Crystals of three elements: mean nearest-neighbour distance, formation energy and density

This table holds mean nearest-neighbour distance, formation energy and density of 9 crystals of three elements. Each value is a PBE result from VASP.

| crystal | mean nearest-neighbour distance (Å) | formation energy (eV/atom) | density (g/cm³) |
|---|---|---|---|
| Hf3GeO8 (Cmcm) | 1.995 | −3.0140 | 8.5 |
| ZrTaF6 (Fm-3m) | 2.069 | −2.8623 | 4.4 |
| W5Mo3N8 (Cm) | 2.162 | −0.2898 | 13.4 |
| ZrTiN2 (P2/m) | 2.192 | −1.6967 | 6.4 |
| Hf2Nb4B5 (C2) | 2.281 | −0.5171 | 8.6 |
| Co3Ni2Si10 (Immm) | 2.303 | −0.4535 | 4.9 |
| CuAg3Cl4 (P-43m) | 2.452 | −0.4524 | 4.3 |
| YInPd (half-Heusler) | 2.895 | −0.6548 | 6.9 |
| Hg6PbTe7 (R3m) | 2.901 | −0.1633 | 7.1 |

Crystals with a higher formation energy mostly have a larger mean nearest-neighbour distance as well. The tendency does not always hold. For W5Mo3N8, the formation energy is higher than for YInPd (−0.2898 eV/atom against −0.6548 eV/atom), and still its mean nearest-neighbour distance is smaller (2.162 Å against 2.895 Å). The formation energy ranges from −3.0140 eV/atom for Hf3GeO8 to −0.1633 eV/atom for Hg6PbTe7.